Volume per atom and minimum optical phonon frequency of crystals that contain antimony

The table below lists the volume per atom and minimum optical phonon frequency of 7 crystals that contain antimony, calculated with PBEsol in Quantum ESPRESSO. I added the mean atomic mass for comparison. It comes from the formula, not from the calculations.

| crystal | volume per atom (Å³) | min. optical phonon at Γ (cm⁻¹) | mean atomic mass (u) |
|---|---|---|---|
| Pb3SbN (Pm-3m) | 25.25 | -204 | 151 |
| InSb (wurtzite) | 34.62 | 28 | 118 |
| AlHgSbSe (R3m) | 28.82 | 29 | 107 |
| GaCdSbSe (R3m) | 28.24 | 38 | 96 |
| AlInSbP (Pmm2) | 26.93 | 63 | 74 |
| SbO2 (C2/c) | 12.85 | 83 | 51 |
| B2SbAs (P-4m2) | 15.67 | 153 | 55 |

The lowest minimum optical phonon frequency belongs to Pb3SbN, at -204 cm⁻¹. The highest belongs to B2SbAs, at 153 cm⁻¹. The minimum optical phonon frequency and the mean atomic mass mostly move in opposite directions here: when the minimum optical phonon frequency is higher, the mean atomic mass tends to be lower. This does not hold for B2SbAs and SbO2. Although B2SbAs has a higher minimum optical phonon frequency, 153 cm⁻¹ against 83 cm⁻¹, its mean atomic mass of 55 u is higher than the 51 u of SbO2.

In the phonon table, a negative frequency stands for an imaginary one. It means the structure is not stable in this form.